Crystals of space group P-43m that contain selenium and their shear modulus and lattice parameter a

The table below lists the shear modulus and lattice parameter a of 17 crystals of space group P-43m that contain selenium, as calculated with PET-OMAD-S in UPET 0.3.1.

<table>
<tr><th>crystal</th><th>shear modulus (GPa)</th><th>a (Å)</th></tr>
<tr><td>NaLi7Se4</td><td>21.2</td><td>6.0766</td></tr>
<tr><td>Zn4SeS3</td><td>32.1</td><td>5.4260</td></tr>
<tr><td>Hg3PbSe4</td><td>5.2</td><td>6.2906</td></tr>
<tr><td>Cd4SeS3</td><td>15.5</td><td>5.8902</td></tr>
<tr><td>NbAu3Se4</td><td>18.1</td><td>6.0337</td></tr>
<tr><td>ZnCd3Se4</td><td>18.2</td><td>5.9701</td></tr>
<tr><td>Mg3BeSe4</td><td>20.5</td><td>5.7320</td></tr>
<tr><td>MgZn3Se4</td><td>23.5</td><td>5.7115</td></tr>
<tr><td>ZnHg3Se4</td><td>17.1</td><td>6.0020</td></tr>
<tr><td>Hg4TeSe3</td><td>13.6</td><td>6.2326</td></tr>
<tr><td>Cd4TeSe3</td><td>14.2</td><td>6.1870</td></tr>
<tr><td>KNa7Se4</td><td>11.4</td><td>6.9034</td></tr>
<tr><td>Be4SeS3</td><td>59.6</td><td>4.9128</td></tr>
<tr><td>Zn3HgSe4</td><td>24.2</td><td>5.7563</td></tr>
<tr><td>Mg4TeSe3</td><td>10.9</td><td>6.0616</td></tr>
<tr><td>Hg4SeS3</td><td>13.8</td><td>5.9382</td></tr>
<tr><td>Cs4TiSe4</td><td>6.2</td><td>7.0655</td></tr>
</table>

The highest shear modulus is found for Be4SeS3 and the lowest for Hg3PbSe4. A tendency can be seen in the table: a larger lattice parameter a mostly comes with a lower shear modulus. NaLi7Se4 and Cd4SeS3 form an exception: with lattice parameter a values of 6.0766 Å and 5.8902 Å, the shear modulus of NaLi7Se4 (21.2 GPa) is higher than that of Cd4SeS3 (15.5 GPa). Of the crystals in the table, 4 contain sulfur. Their mean shear modulus is 30.2 GPa, and that of the others 15.7 GPa.